A table of point defects in crystals that contain germanium with their defect formation energy, outward shift of the neighbours and gap between filled and empty levels

We start from a table of 17 point defects in crystals that contain germanium. The columns give the defect formation energy, outward shift of the neighbours and gap between filled and empty levels, which were obtained from PBE calculations run in VASP.

| crystal | crystal structure | defect | defect formation energy (eV) | mean outward shift of neighbours (Å) | gap between filled and empty levels (eV) |
|---|---|---|---|---|---|
| Si4Ge3Sn | Pm | Si vacancy (site 3 of 4), +0.75% biaxial strain in the (100) plane, cell of 31 atoms | 1.2 | −0.521 | 0.000 |
| ZnGeAsN | P3m1 | N vacancy, cell of 35 atoms | 0.1 | −0.474 | 0.000 |
| SiGe5 | Imm2 | Ge vacancy (next to 2 Ge and 2 Si), cell of 29 atoms | 3.0 | −0.275 | 0.000 |
| Si2Ge3Sn | Imm2 | Si-on-Sn antisite, cell of 30 atoms | −0.2 | −0.181 | 0.126 |
| GeSn3O8 | Pmm2 | O vacancy (site 8 of 8), cell of 23 atoms | 3.6 | −0.169 | 1.288 |
| In2SiGeO7 | Cm | O vacancy (site 2 of 5), cell of 32 atoms | 3.2 | −0.166 | 2.010 |
| Si5Ge6Sn | Pm | Ge vacancy (site 5 of 6), cell of 23 atoms | 3.2 | −0.159 | 0.000 |
| GeSb2Te4 | – | Te vacancy (next to 6 Sb), sheet, cell of 27 atoms | 1.6 | −0.124 | 0.161 |
| Si5Ge | Cmc2_1 | Si-on-Ge antisite, cell of 36 atoms | −0.2 | −0.040 | 0.466 |
| HfTi2GeO8 | P2/m | Ge-on-Ti antisite, cell of 24 atoms | 4.5 | −0.040 | 1.720 |
| Mg4SiGe | R-3m | Ge-on-Si antisite, +1.6% biaxial strain in the (0001) plane, cell of 24 atoms | −0.4 | 0.009 | 0.022 |
| Si4GeSnN8 | Pm | N vacancy (site 3 of 8), cell of 27 atoms | 2.6 | 0.035 | 0.000 |
| SiGe5N8 | I-4 | Ge vacancy (site 1 of 2), cell of 27 atoms | 7.6 | 0.048 | 0.000 |
| Cd2GeSnO6 | R3 | Sn-on-Ge antisite, cell of 40 atoms | 0.1 | 0.134 | 1.134 |
| Zr2SiGeO8 | I-4 | Zr vacancy (site 2 of 2), cell of 23 atoms | 16.6 | 0.138 | 0.000 |
| Si11Ge2Sn3 | R3m | Sn-on-Si antisite (site 11 of 11), cell of 48 atoms | 0.0 | 0.173 | 0.000 |
| ZnCdGe2O6 | R3 | Ge vacancy (site 1 of 2), cell of 39 atoms | 9.4 | 0.368 | 0.000 |

Plotting defect formation energy against outward shift of the neighbours for this table would show a scatter without a clear trend. If we sort by outward shift of the neighbours, the Ge vacancy in ZnCdGe2O6 comes out on top with 0.368 Å and the Si vacancy in Si4Ge3Sn ends up last with −0.521 Å. The defects are neutral, and their energies are for atoms exchanged with the pure elements.